### Table of minimum optical phonon frequency and mean nearest-neighbour distance: crystals of space group I-4m2

For 12 crystals of space group I-4m2, the minimum optical phonon frequency and mean nearest-neighbour distance below were computed with PET-OMAD-S using UPET 0.3.1.

| crystal | min. optical phonon at Γ (cm⁻¹) | mean nearest-neighbour distance (Å) |
|---|---|---|
| Ga3As2N | 65.96 | 2.2401 |
| Ga3As2P | 66.42 | 2.4084 |
| YSc2InN4 | 131.56 | 2.2346 |
| Si4GeSn | 70.56 | 2.4113 |
| PbBi2Te4 | -65.32 | 3.1036 |
| ScGeSbSe4 | -98.78 | 2.7030 |
| GaGeBiSe4 | -100.21 | 2.6933 |
| Si9C | 100.70 | 2.2391 |
| TiWC | 114.46 | 2.0526 |
| GeBiAsTe4 | -126.73 | 2.9288 |
| Al2GaAsN2 | 127.76 | 2.0270 |
| Mg2ZnTe3 | 43.44 | 2.7156 |

Broadly, mean nearest-neighbour distance and minimum optical phonon frequency run opposite, so a larger mean nearest-neighbour distance usually means a lower minimum optical phonon frequency. Compare Si4GeSn and Ga3As2N: the mean nearest-neighbour distance is 2.4113 Å against 2.2401 Å, so larger for Si4GeSn, but the minimum optical phonon frequency of Si4GeSn, 70.56 cm⁻¹, is higher than the 65.96 cm⁻¹ of Ga3As2N. The mean nearest-neighbour distance hardly separates ScGeSbSe4 (2.7030 Å) from Mg2ZnTe3 (2.7156 Å), but the minimum optical phonon frequency does: -98.78 cm⁻¹ against 43.44 cm⁻¹.

In the phonon table, negative values mark imaginary frequencies, and any such value means the structure is unstable in this form.